This entry collects the ionisation energy, band gap and electron affinity of 9 films with (11-20) faces that contain selenium. All values come from PBE0@PBE calculations run in GPAW. Structural relaxation was done separately, with PBEsol, prior to the calculations reported here.

```
crystal	crystal structure	film	ionisation energy (eV)	band gap (eV)	electron affinity (eV)
SnPbSeS(11-20)	R3m	6.3 Å	4.80	1.3	3.53
Ge2SnTe2Se(11-20)	P3m1	6.3 Å	5.11	1.3	3.80
TlBiTeSe(11-20)	R3m	8.7 Å	5.19	1.9	3.26
MgGeSe3(11-20)	R3c	9.9 Å	5.87	2.2	3.66
MgZnSe2(11-20)	R3m	6.1 Å	6.88	4.0	2.91
ZnSe(11-20)	wurtzite	7.9 Å	6.92	3.9	3.01
Zn3SeS2(11-20)	P3m1	3.9 Å	7.15	4.6	2.58
MgZn2SeS2(11-20)	P3m1	7.8 Å	7.17	4.3	2.86
Mg2Zn2SeS3(11-20)	P3m1	3.9 Å	7.43	4.7	2.71
```

Separating out the 5 crystals that contain zinc gives a mean band gap of 4.3 eV for that group and 1.7 eV for the remainder. Crystals with a larger band gap tend to have a higher ionisation energy as well, though the trend is not strict. Among the crystals that break the pattern are MgZnSe2(11-20) and ZnSe(11-20), where a larger band gap for MgZnSe2(11-20) (4.0 eV against 3.9 eV) goes with a lower ionisation energy (6.88 eV against 6.92 eV).